# Data for crystals of space group Pm-3m: Young's modulus, elastic constant C44, bulk modulus and maximum zone-centre phonon frequency without LO shift

The table below lists the Young's modulus, elastic constant C44, bulk modulus and maximum zone-centre phonon frequency without LO shift of 17 crystals of space group Pm-3m, as calculated with PBEsol in VASP.

```
crystal  Young's modulus (GPa)  C44 (GPa)  bulk modulus (GPa)  max. phonon at Γ, no LO shift (cm⁻¹)
NbV3C4                     543     189.69               319.6                                 734.1
ScIn3N4                    273     127.39               185.7                                 489.7
Zr3HfN4                    412     122.34               274.8                                 510.4
TiNb3N4                    417     111.81               327.5                                 507.3
Sc3InN                     212      88.66               115.1                                 489.9
Sc3SnC                     207      80.25               109.3                                 516.3
Mg3H3N                     170      74.52                85.6                                1035.4
GaW3C                      302      74.34               279.5                                 762.9
Sc3SnB                     172      63.62                88.8                                 488.9
Sc3ZnC                     131      62.36                99.4                                 407.3
Y3SnC                      161      59.96                88.5                                 427.1
Sc3MoN                     154      57.82               128.5                                 457.7
Y3PbC                      153      57.30                84.9                                 416.6
Ca3BiN                     118      51.16                58.5                                 302.8
Li3BrO                      95      47.41                53.2                                 483.5
MgNi3C                     174      40.93               192.8                                 607.1
Ba3PbO                      65      27.80                39.8                                 159.8
```

In this set, the maximum zone-centre phonon frequency without LO shift is highest for Mg3H3N and lowest for Ba3PbO, with values of 1035.4 cm⁻¹ and 159.8 cm⁻¹. For most entries, a higher Young's modulus is accompanied by a higher maximum zone-centre phonon frequency without LO shift. This does not hold for TiNb3N4 and Mg3H3N. The Young's modulus of TiNb3N4 is higher (417 GPa against 170 GPa), but its maximum zone-centre phonon frequency without LO shift is lower (507.3 cm⁻¹ against 1035.4 cm⁻¹).